The table lists the elastic constant C11, shear modulus and elastic constant C12 of 8 crystals that contain silicon, calculated with LDA in VASP.

| crystal | C11 (GPa) | shear modulus (GPa) | C12 (GPa) |
|---|---|---|---|
| WSi2 (P6_222) | 470.5 | 162 | 93.65 |
| Si3SnC4 (P-43m) | 342.2 | 152 | 133.64 |
| RuSi (CsCl type) | 555.8 | 120 | 154.51 |
| CoSi2 (fluorite) | 273.3 | 76 | 166.53 |
| SiGe9 (I-4m2) | 154.0 | 53 | 21.57 |
| Ni2PdPtSi2 (P3m1) | 315.5 | 51 | 190.12 |
| Si2Ge3Sn (I-4m2) | 144.2 | 47 | 25.18 |
| Cd2Si (antifluorite) | 89.7 | 17 | 59.25 |

At 162 GPa, the shear modulus of WSi2 is the highest in the table. That of Cd2Si, at 17 GPa, is the lowest. Crystals with a higher shear modulus tend to have a higher elastic constant C11, though not in every case. Compared with RuSi, WSi2 has the higher shear modulus (162 GPa against 120 GPa) and still the lower elastic constant C11 (470.5 GPa against 555.8 GPa).